### Data set of crystals of three elements with band gap and effective electron mass

With optB86b-vdW in VASP, the band gap and effective electron mass were calculated for 11 crystals of three elements. The table collects the results. For the crystal structures, a prior relaxation with r2SCAN was used. Of the listed quantities, only the mean atomic mass is not a calculated result, since the formula fixes it.

| crystal | mean atomic mass (u) | band gap (eV) | electron mass (mₑ) |
|---|---|---|---|
| ScAlO3 (Imma) | 23.99 | 3.490 | 1.609 |
| HfSi7C8 (Pm) | 29.45 | 1.575 | 0.439 |
| SiGe3O8 (P2/m) | 31.16 | 2.444 | 0.306 |
| SiSn3O8 (P2/m) | 42.68 | 1.524 | 0.232 |
| ScInN2 (Cm) | 46.95 | 1.442 | 0.499 |
| NaLiSe2 (P6_3/mmc) | 46.97 | 0.435 | 0.293 |
| Zn5TeS4 (I-4m2) | 58.27 | 1.022 | 0.145 |
| InAgS2 (I-42d) | 71.70 | 0.358 | 0.077 |
| WPbO4 (P2_13) | 75.84 | 4.451 | 3.204 |
| Tl4SeS3 (Fmm2) | 124.08 | 0.439 | 0.272 |
| Tl2SeS (Ima2) | 129.95 | 0.351 | 0.251 |

Of all entries, WPbO4 has the largest effective electron mass (3.204 mₑ) and InAgS2 the smallest (0.077 mₑ). Sorting by band gap brings out a trend: the effective electron mass is mostly larger where the band gap is larger, even if not in every case. One exception is SiSn3O8: its band gap is larger than that of NaLiSe2 (1.524 eV against 0.435 eV), yet its effective electron mass is smaller, at 0.232 mₑ against 0.293 mₑ.